## Calculated values: band gap and density of crystals that contain cadmium

The following 12 crystals that contain cadmium are shown with band gap and density. The calculations used PW91 and were run in Quantum ESPRESSO 7.5. Unlike the other values, the mean atomic mass follows directly from the formula.

\begin{tabular}{lrrr}
\hline
crystal & band gap (eV) & density (g/cm³) & mean atomic mass (u) \\
\hline
Mg2CdAsP (Pmm2) & 0.000 & 4.20 & 53.38 \\
CaCd (CsCl type) & 0.000 & 4.49 & 76.24 \\
Mg2CdAs2 (P-4m2) & 0.000 & 4.66 & 62.17 \\
Cd2TeS (P3m1) & 0.000 & 5.19 & 96.12 \\
LiCd (Fd-3m) & 0.000 & 5.21 & 59.67 \\
CdSe (zinc blende) & 0.474 & 5.38 & 95.69 \\
CdSe (wurtzite) & 0.495 & 5.38 & 95.69 \\
Cd2Pb2SeS3 (P3m1) & 1.144 & 5.42 & 101.80 \\
CdTe (wurtzite) & 0.596 & 5.53 & 120.00 \\
Cd2Hg2SeS3 (P3m1) & 0.000 & 6.07 & 100.14 \\
CdAg2Ge (Heusler) & 0.000 & 8.67 & 100.19 \\
CdAg (CsCl type) & 0.000 & 9.47 & 110.14 \\
\hline
\end{tabular}

The density is highest for CdAg (9.47 g/cm³) and lowest for Mg2CdAsP (4.20 g/cm³). Crystals with a higher density mostly have a higher mean atomic mass too. Compare LiCd and CaCd. The density is higher for LiCd (5.21 g/cm³) than for CaCd (4.49 g/cm³). The mean atomic mass is lower for LiCd (59.67 u) than for CaCd (76.24 u). The volume per atom of CaCd is 28.2 Å³. That of LiCd is 19.0 Å³. This difference makes CaCd less dense, even with its heavier atoms. Density is mean atomic mass over volume per atom. The density of Cd2TeS (5.19 g/cm³) is close to that of LiCd (5.21 g/cm³). The mean atomic mass, though, is 96.12 u for Cd2TeS and 59.67 u for LiCd.

With PW91, calculated band gaps tend to be smaller than measured values.